Calculations with HSE06+BSE in VASP 6.6.1 provide the refractive indices at 589 nm with excitons of the 6 crystals of space group Amm2 shown in the table below. Relaxation of the crystal structures was carried out in advance with HSE06. Of the quantities listed, only the mean atomic mass is independent of the calculations, since it is fixed by the formula.

| crystal | mean atomic mass (u) | refractive index at 589 nm, with excitons |
|---|---|---|
| ZnSiO3 | 28.29 | 1.709 |
| BaTiO3 | 46.64 | 2.377 |
| ScAl3N4 | 22.74 | 2.305 |
| BaSrZn2O4 | 52.46 | 2.092 |
| ZnGeO3 | 37.20 | 1.842 |
| Sc3AlN4 | 27.23 | 2.511 |

In these data, knowledge of the mean atomic mass gives little indication of the refractive index at 589 nm with excitons. Of the crystals in the table, 3 contain zinc. Their mean refractive index at 589 nm with excitons is 1.881, while that of the remaining crystals is 2.398.